Table of density and formation energy for crystals of space group Pmm2

This table gathers calculated density and formation energy for 7 crystals of space group Pmm2. The calculations were done in CP2K 2026.2 with PBE+D3(BJ). The mean atomic mass in the table is not a result of the calculations. It follows directly from the formula.

| crystal | mean atomic mass (u) | density (g/cm³) | formation energy (eV/atom) |
|---|---|---|---|
| CaO3 | 22.02 | 3.33 | -1.002 |
| CaS3 | 34.06 | 2.71 | -1.017 |
| CaSe3 | 69.25 | 4.53 | -0.899 |
| Si2Ge3Sn3 | 78.77 | 4.87 | 0.124 |
| GaInSbAs | 95.31 | 5.46 | -0.128 |
| AlInBiAs | 106.43 | 5.86 | -0.046 |
| AgAuICl | 116.80 | 7.52 | -0.201 |

Crystals with a higher density mostly have a higher mean atomic mass as well. CaO3 and CaS3 go against this. Although CaO3 has the higher density of the two, 3.33 g/cm³ against 2.71 g/cm³, its mean atomic mass is lower, 22.02 u against 34.06 u. The lower density of CaS3 compared with CaO3 comes from the space its atoms occupy. Its volume per atom is 20.8 Å³, against 11.0 Å³ for CaO3, and since density is the mean atomic mass over the volume per atom, this outweighs the heavier atoms of CaS3. Of the crystals in the table, AgAuICl has the highest density, at 7.52 g/cm³, and CaS3 has the lowest density, at 2.71 g/cm³.